# Summary of band gap and ionisation energy for films that contain gallium

Listed below are 8 films that contain gallium together with their band gap and ionisation energy. These values were obtained from LDA calculations in SIESTA 5.4.2. All crystal structures had been relaxed with PBEsol before the present calculations were made.

| crystal | crystal structure | film | band gap (eV) | ionisation energy (eV) |
|---|---|---|---|---|
| AlGa2As3(010) | Imm2 | 12.1 Å | 0.884 | 5.19 |
| GaAlP2(11-20) | P3m1 | 11.5 Å | 1.415 | 5.56 |
| Ga2InP3(100) | I-4m2 | 5.9 Å | 0.215 | 5.24 |
| Ga2AsCl(100) | Pmn2_1 | 8.0 Å | 1.228 | 5.38 |
| Ga3AsN2(100) | Imm2 | 5.1 Å | 0.932 | 5.40 |
| AlGa4As3P2(100) | I-4m2 | 3.9 Å | 1.658 | 5.53 |
| GaCuS2(11-20) | P3m1 | 5.6 Å | 0.972 | 5.61 |
| ScGaN2(11-20) | R3m | 8.3 Å | 1.591 | 4.33 |

At 5.61 eV, the ionisation energy of GaCuS2(11-20) is the highest in this set. That of ScGaN2(11-20), at 4.33 eV, is the lowest. Within this set of crystals, the ionisation energy shows no evident dependence on the band gap.